### Crystals of two elements: Young's modulus and density of states near the Fermi level

Listed below are the Young's modulus and density of states near the Fermi level of 9 crystals of two elements. All values were obtained from r2SCAN calculations in VASP.

| crystal | Young's modulus (GPa) | DOS within 0.2 eV of the Fermi level (states/eV per atom) |
|---|---|---|
| TiFe (CsCl type) | 287 | 0.2 |
| AlW (Cmmm) | 237 | 0.4 |
| TaRh (P4/mmm) | 235 | 0.7 |
| LuGa3 (Cu3Au type) | 119 | 0.4 |
| CuO (rock salt) | 116 | 0.7 |
| SrAl2 (cubic Laves) | 98 | 0.5 |
| ThAs (CsCl type) | 96 | 0.8 |
| Si3Pb (Fmm2) | 88 | 0.0 |
| ThIr (Cmcm) | 65 | 0.6 |

In this set of crystals, the density of states near the Fermi level does not follow the Young's modulus in any clear way.